## A table of substitution energy and change in volume per atom for germanium-doped crystals that contain antimony

Using SevenNet 0.13.0 with SevenNet-0, we obtained the substitution energy and change in volume per atom of 11 germanium-doped crystals that contain antimony, listed below.

| crystal | crystal structure | defect | substitution energy (eV) | change in volume (%) |
|---|---|---|---|---|
| AlGa3In2Sb6 | Pmm2 | Ge-doped, cell of 24 atoms | 0.40 | −1.7 |
| Li6BiSb | R-3m | Ge-doped, −0.5% biaxial strain in the (0001) plane, cell of 32 atoms | 0.79 | −1.7 |
| AlIn3B2Sb6 | C222 | Ge-doped, cell of 24 atoms | 0.14 | −1.6 |
| SrHfSb2 | R-3m | Ge-doped, cell of 28 atoms | 0.50 | −1.6 |
| YbBiSb | Amm2 | Ge-doped, cell of 36 atoms | 0.46 | −0.7 |
| InAlSb2 | R3m | Ge-doped, −1% biaxial strain in the (0001) plane, cell of 28 atoms | 0.43 | −0.5 |
| AlGaInBSb4 | Cm | Ge-doped, cell of 32 atoms | 0.44 | 0.4 |
| Al5GaSb2As4 | Cm | Ge-doped, cell of 24 atoms | 1.03 | 0.7 |
| Al4SbP3 | Cm | Ge-doped, cell of 32 atoms | 1.28 | 0.8 |
| AlIn2SbAs2 | P3m1 | Ge-doped, cell of 24 atoms | 0.83 | 1.2 |
| AlBSb2 | R3m | Ge-doped, cell of 28 atoms | −0.93 | 4.4 |

We find no clear connection between the change in volume per atom and the substitution energy in this set. Ge-doped Al4SbP3 shows the highest substitution energy in the table, at 1.28 eV, while Ge-doped AlBSb2 shows the lowest, at −0.93 eV. For the 3 crystals that contain boron, the substitution energy averages −0.12 eV. The other crystals average 0.71 eV.